Calculations with r2SCAN in the unnamed plane-wave code give the basal-plane phonon-limited resistivity at 300 K, density of states near the Fermi level, volume per atom and Fermi velocity shown here. The set holds 10 crystals that contain selenium.

\begin{tabular}{lrrrrr}
\hline
crystal & structure & basal-plane phonon-limited resistivity at 300 K (μΩ cm) & DOS within 0.2 eV of the Fermi level (states/eV per atom) & volume per atom (Å³) & mean Fermi velocity (×10⁵ m/s) \\
\hline
Sc2GeSe & R-3m & 24 & 0.16 & 20.902 & 5.57 \\
PtTeSe & P3m1 & 50 & 0.27 & 23.767 & 4.51 \\
Sc2PSe & R-3m & 15 & 0.39 & 19.606 & 5.61 \\
PdTeSe & P3m1 & 25 & 0.41 & 22.511 & 5.82 \\
Sc2AsSe & R-3m & 18 & 0.41 & 20.511 & 5.64 \\
NiTeSe & P3m1 & 23 & 0.44 & 20.693 & 5.18 \\
PdSe & NiAs type & 52 & 0.48 & 18.391 & 5.07 \\
Sc2SeS & R-3m & 38 & 0.49 & 19.016 & 4.11 \\
Sc2TeSe & R-3m & 55 & 0.56 & 22.849 & 3.29 \\
ScSe & NiAs type & 46 & 0.59 & 20.649 & 4.07 \\
\hline
\end{tabular}

Basal-plane phonon-limited resistivity at 300 K spans from 15 μΩ cm for Sc2PSe to 55 μΩ cm for Sc2TeSe. So Sc2TeSe has the highest basal-plane phonon-limited resistivity at 300 K and Sc2PSe the lowest basal-plane phonon-limited resistivity at 300 K. Crystals with a higher Fermi velocity mostly have a lower basal-plane phonon-limited resistivity at 300 K. The trend is not strict. PdTeSe goes against this. Its Fermi velocity is higher than that of Sc2PSe, 5.82 ×10⁵ m/s against 5.61 ×10⁵ m/s. Yet its basal-plane phonon-limited resistivity at 300 K is higher: 25 μΩ cm against 15 μΩ cm. In the series NiTeSe 23 μΩ cm, PdTeSe 25 μΩ cm, PtTeSe 50 μΩ cm, only one element is replaced, down the same group. The basal-plane phonon-limited resistivity at 300 K grows step by step.